Calculated ionisation energy and mean nearest-neighbour distance of films that contain arsenic

This table collects 10 films that contain arsenic together with their ionisation energy and mean nearest-neighbour distance. The values come from calculations with r2SCAN, run in GPAW.

\begin{tabular}{lrrrr}
\hline
crystal & crystal structure & film & ionisation energy (eV) & mean nearest-neighbour distance (Å) \\
\hline
Ga2SbAs(110) & – & 8 Å, Sb at the surface & 4.657 & 2.468 \\
LiMgAs(110) & half-Heusler & 8.8 Å & 4.712 & 2.610 \\
RuAs4(010) & P2\_1/c & 10.2 Å & 4.952 & 2.421 \\
Ga2InAs3(010) & Imm2 & 18.7 Å & 5.137 & 2.477 \\
AlIn2As3(100) & I-4m2 & 4.2 Å & 5.409 & 2.499 \\
Al2GaAs3(010) & Imm2 & 12.2 Å & 5.436 & 2.442 \\
AlAs(001) & Pa-3 & 13.9 Å & 5.604 & 2.400 \\
Al3As2P(010) & Imm2 & 11.9 Å & 5.710 & 2.391 \\
Al2BAsP2(100) & Imm2 & 7.3 Å & 5.806 & 2.109 \\
CsAsF6(11-20) & R-3 & 3.7 Å & 9.455 & 1.912 \\
\hline
\end{tabular}

The mean nearest-neighbour distance runs from 1.912 Å for CsAsF6(11-20) up to 2.610 Å for LiMgAs(110). There is a tendency here: a larger mean nearest-neighbour distance usually goes along with a lower ionisation energy. Here is one case that does not fit: the mean nearest-neighbour distance is 2.499 Å for AlIn2As3(100) and 2.468 Å for Ga2SbAs(110), while the ionisation energy is 5.409 eV for AlIn2As3(100) and 4.657 eV for Ga2SbAs(110), so AlIn2As3(100) has the higher ionisation energy of the two.